What you see in the table are the band gaps of 16 crystals of space group Fm-3m, calculated with rSCAN using GPAW. We took the structures as relaxed with PBEsol and did not relax them again. Unlike the other columns, the mean atomic mass is fixed by the formula alone.

| crystal | band gap (eV) | mean atomic mass (u) |
|---|---|---|
| Cs2CuF6 | 0.0 | 49.3 |
| HfTiPb2O6 | 2.8 | 73.7 |
| K2CuSbCl6 | 0.8 | 47.6 |
| Rb2InAgCl6 | 1.4 | 60.6 |
| Li3Pt | 0.0 | 54.0 |
| Rb3Na | 0.0 | 69.8 |
| Cs2NaScBr6 | 3.6 | 81.3 |
| NiCu7 | 0.0 | 62.9 |
| GaInTl2F6 | 2.2 | 70.7 |
| Sr2NbGaO6 | 3.8 | 43.4 |
| RbNa3 | 0.0 | 38.6 |
| K2CuAsCl6 | 0.6 | 42.9 |
| Sr2GaSbO6 | 1.8 | 46.3 |
| Sr2VGaO6 | 1.7 | 39.2 |
| Cs2NaScCl6 | 4.4 | 54.6 |
| Li3Au | 0.0 | 54.4 |

Knowing the mean atomic mass of a crystal here doesn't let you guess its band gap. There is no clear pattern between them.